# Table of ionisation energy and band gap for films with (010) faces that contain tellurium

We calculate the ionisation energy and band gap of 10 films with (010) faces that contain tellurium with LDA in CP2K, and the table below gives the results. These calculations start from structures that we relax beforehand with PBEsol.

```
crystal,crystal structure,film,ionisation energy (eV),band gap (eV)
ZrInAgTe3(010),P2_1/m,4.1 Å,5.55,0.96
Cd3HgTe4(010),Cm,9.2 Å,5.45,1.44
Ge5Te2Se2S(010),Cm,4.0 Å,5.15,1.36
Pb5Te2Se2S(010),R3m,8.8 Å,4.99,0.93
Ge3TeSeS(010),Cm,7.9 Å,4.97,0.76
Ge5Te4S(010),Cm,6.1 Å,4.93,0.50
Ga10Hg5Te4Se6(010),–,"9 Å, Te at the surface",4.87,0.45
Ge4SnTe3Se2(010),Cm,4.1 Å,4.78,0.62
Ag2Te(010),P2_1/c,4.4 Å,4.46,0.25
CsInTe3(010),P2_1/c,19.9 Å,4.38,0.95
```

- The ionisation energy tends to rise with the band gap: where the band gap is larger, the ionisation energy is mostly higher too.
- CsInTe3(010) and Ge5Te4S(010) go against this tendency. The band gap of CsInTe3(010) is larger (0.95 eV against 0.50 eV), yet its ionisation energy is lower (4.38 eV against 4.93 eV).
- The band gap ranges from 0.25 eV for Ag2Te(010) to 1.44 eV for Cd3HgTe4(010).